Calculations with r2SCAN in VASP gave the effective hole mass, effective electron mass and volume per atom of 15 crystals that contain mercury, which are listed in the table. The mean atomic mass is not a calculated result. It follows directly from the formula.

| crystal | structure | hole mass (mₑ) | electron mass (mₑ) | volume per atom (Å³) | mean atomic mass (u) |
|---|---|---|---|---|---|
| HgSbAsO6 | P312 | 1.0 | 0.21 | 12.4 | 54.81 |
| HgSiO3 | R32 | 1.2 | 0.20 | 10.7 | 55.33 |
| Mg3Hg2S5 | I-4m2 | 0.6 | 0.23 | 23.9 | 63.44 |
| In2HgS4 | I-4 | 0.4 | 0.19 | 26.2 | 79.78 |
| Cd4HgS5 | R3m | 0.3 | 0.12 | 25.6 | 81.05 |
| Be5HgTe6 | Cm | 0.3 | 0.36 | 24.5 | 84.27 |
| Mg5HgTe6 | Cm | 0.4 | 0.21 | 34.0 | 90.64 |
| Zn3Hg2Se4S | R3m | 0.2 | 0.06 | 24.7 | 94.53 |
| BaSrHgP2 | Cmc2_1 | 0.3 | 0.19 | 28.6 | 97.50 |
| CaCdHg6S8 | P-42m | 0.2 | 0.08 | 26.7 | 100.78 |
| ZnCd2HgSe4 | Pm | 0.2 | 0.07 | 27.4 | 100.83 |
| Zn7HgTe8 | Pm | 0.2 | 0.10 | 29.4 | 104.94 |
| Mg2Cd3Hg3Te8 | P222 | 0.2 | 0.08 | 35.0 | 125.53 |
| MgCdHg2Te4 | Pmm2 | 0.2 | 0.06 | 35.0 | 131.04 |
| Hg2PbTe2Se | Cm | 0.5 | 0.18 | 33.9 | 157.09 |

- In this table, 5 crystals contain cadmium. Their mean effective electron mass is 0.08 mₑ. The remaining crystals average 0.19 mₑ.
- A rough rule holds in this set. A larger effective electron mass tends to come with a larger effective hole mass. Treat it as a tendency only.
- Here is a case that breaks the rule. Be5HgTe6 has an effective electron mass of 0.36 mₑ, HgSiO3 one of 0.20 mₑ. So the effective electron mass is larger for Be5HgTe6. Its effective hole mass is 0.3 mₑ, though, and that is smaller than 1.2 mₑ for HgSiO3.